Here is a table of 6 crystals that contain chlorine with their effective electron mass, effective hole mass and minimum direct gap, all calculated with PBE+D3 in VASP.

```
crystal       structure  electron mass (mₑ)  hole mass (mₑ)  minimum direct gap (eV)
K2BrCl           P4/mmm                 0.4           1.545                     4.62
Cs2BaPbCl6       P4/mmm                 0.4           0.367                     2.79
Na3ClO            Pm-3m                 0.4           1.705                     2.12
AgCl          rock salt                 0.3           0.689                     3.04
Cs2Sn2Br3Cl3       P4mm                 0.1           0.059                     0.54
Cs2Sn2Br3Cl3       Pmmm                 0.1           0.063                     0.51
```

Crystals with a larger minimum direct gap tend to have a larger effective electron mass as well, though this is a tendency rather than a strict rule. AgCl goes against this. Its minimum direct gap is larger than that of Na3ClO (3.04 eV against 2.12 eV), yet its effective electron mass is smaller (0.3 mₑ against 0.4 mₑ).

The minimum direct gap is largest for K2BrCl, with 4.62 eV, and smallest for Cs2Sn2Br3Cl3 (Pmmm), with 0.51 eV. The mean minimum direct gap is 1.28 eV for the 3 crystals that contain caesium and 3.26 eV for all the others.